# Crystals of space group P3m1: formation energy and density

This table collects calculated values for 18 crystals of space group P3m1. The properties shown are formation energy and density, and every value comes from MACE-MPA-0+D3(BJ) calculations in MACE 0.3.16.

| crystal | formation energy (eV/atom) | density (g/cm³) |
|---|---|---|
| Hf4TeSe6S | −1.35 | 7.6 |
| BaZr2TiPb2O9 | −2.86 | 7.2 |
| La5AlO9 | −3.39 | 6.4 |
| Hf2TiSe3S3 | −1.44 | 6.3 |
| AlAgTe2 | −0.19 | 6.1 |
| MgHg2PbS4 | −0.55 | 5.8 |
| AlAgSe2 | −0.55 | 5.8 |
| Ga5InAs6 | −0.28 | 5.3 |
| In4TeSeS2 | −0.47 | 5.1 |
| Ga6As5P | −0.33 | 5.1 |
| Sn3Se2S4 | −0.50 | 5.0 |
| GaBSbP | 0.00 | 5.0 |
| Ga2In2Se3S | −0.55 | 5.0 |
| AlAgS2 | −0.79 | 4.6 |
| Al3Ga5Se8 | −0.64 | 4.5 |
| MgCdSe2 | −0.91 | 4.4 |
| AlGaSeS | −0.72 | 3.7 |
| Hf2TiSnO8 | −2.81 | 3.1 |

The crystal with the highest formation energy is GaBSbP (0.00 eV/atom), and the one with the lowest formation energy is La5AlO9 (−3.39 eV/atom). Sorting the crystals by formation energy does not bring any order into the density. In this table, the two properties are not clearly related. If we pick out the 3 crystals that contain oxygen, their mean formation energy comes to −3.02 eV/atom. The others have a mean formation energy of −0.62 eV/atom.

Calculations like these cannot show whether all of the crystals can be made, and some of them have so far existed only on paper.